For 6 crystals of space group R-3, density and lattice parameter c were calculated with BLYP using SIESTA. The results are given below.

| crystal | density (g/cm³) | c (Å) |
|---|---|---|
| KTaO3 | 5.50 | 18.26 |
| GaInO3 | 6.32 | 14.54 |
| La3Ni2 | 6.63 | 16.49 |
| La3Co2 | 6.69 | 16.27 |
| La3Pt2 | 9.06 | 17.80 |
| La3Ir2 | 9.42 | 17.84 |

The largest value of lattice parameter c is found for KTaO3, the smallest for GaInO3. The two values are 18.26 Å and 14.54 Å. The values of density and lattice parameter c in the table are not related in a clear way.

BLYP usually overestimates volumes slightly, so the densities come out slightly low.